The table lists the shear modulus, Debye temperature, formation energy and longitudinal speed of sound of 13 crystals of space group P-3m1, all calculated with MACE-MPA-0 in MACE.

```
crystal      shear modulus (GPa)  elastic Debye temperature (K)  formation energy (eV/atom)  longitudinal speed of sound (km/s)
LuY                        22.94                          190.3                      0.0057                               3.348
Ta5Nb                      31.71                          185.9                     −0.0033                               3.951
Y2PTe2Se                   26.79                          241.8                     −0.8398                               4.125
Ni6Cu2AuSn3                27.13                          228.1                     −0.1258                               4.285
Th3HfPd12                  60.31                          281.0                     −0.9240                               4.383
BaSr2Sn3O9                 80.00                          485.0                     −2.3351                               6.183
ScAlCu2O4                  49.47                          479.6                     −2.2870                               6.587
ZrHf2C2N                  185.29                          588.2                     −1.2984                               6.877
CrW2MoN4                  185.92                          607.9                     −0.3471                               7.320
CrMoP2                    131.21                          624.7                     −0.5701                               7.624
Nb2SiN3                   136.38                          678.4                     −0.7074                               8.208
YScAl2O6                   85.93                          671.7                     −3.3770                               8.315
TiNbN2                    158.74                          738.9                     −1.2790                               8.980
```

Where the longitudinal speed of sound is higher, the Debye temperature is usually higher too. The tendency does not hold for Ta5Nb and LuY. Of the two, Ta5Nb has the higher longitudinal speed of sound (3.951 km/s against 3.348 km/s), while its Debye temperature is lower: 185.9 K against 190.3 K.